# Crystals that contain rubidium and their calculated band gaps

Using CP2K 2026.2 with LDA, the band gaps were calculated for 9 crystals that contain rubidium, and the results are collected below. The geometries were not optimised in these runs but taken from relaxations performed with r2SCAN. The values of mean atomic mass derive from the composition, not from the calculations.

\begin{tabular}{lrrr}
\hline
crystal & structure & band gap (eV) & mean atomic mass (u) \\
\hline
RbLaAs & Imm2 & 0.00 & 99.77 \\
RbHgCO3F & P-6m2 & 0.00 & 52.15 \\
Rb2CuBr2Cl2 & Cmce & 0.35 & 66.46 \\
RbNiCl3 & P6\_3/mmc & 0.79 & 50.10 \\
CsRbNi2Cl6 & P-6m2 & 0.82 & 54.85 \\
Rb2Se & antifluorite & 1.64 & 83.30 \\
Rb6Br5Cl & C2/m & 3.72 & 78.98 \\
RbKIBr & P4/mmm & 3.73 & 82.84 \\
RbSbF6 & R-3 & 4.98 & 40.15 \\
\hline
\end{tabular}

Comparing band gap with mean atomic mass across the table reveals no clear trend.